# Calculated minimum direct gap, effective electron mass and density of crystals that contain lanthanum

This table gives minimum direct gap, effective electron mass and density for 11 crystals that contain lanthanum. None of these values are measured. They come from PBE calculations carried out in VASP.

| crystal | minimum direct gap (eV) | electron mass (mₑ) | density (g/cm³) |
|---|---|---|---|
| La3Ti2N3O4 (I-4m2) | 1.04 | 0.5 | 6.3 |
| LaSc2BiO6 (P4/mmm) | 1.85 | 0.9 | 6.5 |
| LaTaPb2O6 (Pmm2) | 2.13 | 0.4 | 7.6 |
| La2TeS2 (P-3m1) | 2.17 | 0.7 | 5.1 |
| La3AlO6 (P3m1) | 2.63 | 0.7 | 6.0 |
| LaTaN2F2 (Cmc2_1) | 2.68 | 1.3 | 7.1 |
| La2Zr3ZnO10 (I-4m2) | 2.77 | 0.6 | 5.6 |
| La2LuAlO6 (P-6m2) | 3.47 | 0.4 | 6.3 |
| NaLaZr2O6 (Pmm2) | 3.77 | 1.0 | 5.1 |
| LaLu2YO6 (R32) | 3.99 | 0.5 | 7.8 |
| LaLuY2O6 (P3m1) | 4.17 | 1.7 | 6.9 |

We see no clear trend connecting the effective electron mass to the density here. Of the crystals in the table, 3 contain lutetium. Their mean density is 7.0 g/cm³, while the others average 6.2 g/cm³.

A word of caution: calculations like these cannot show whether all of these crystals can be made, and a few of them exist only on paper.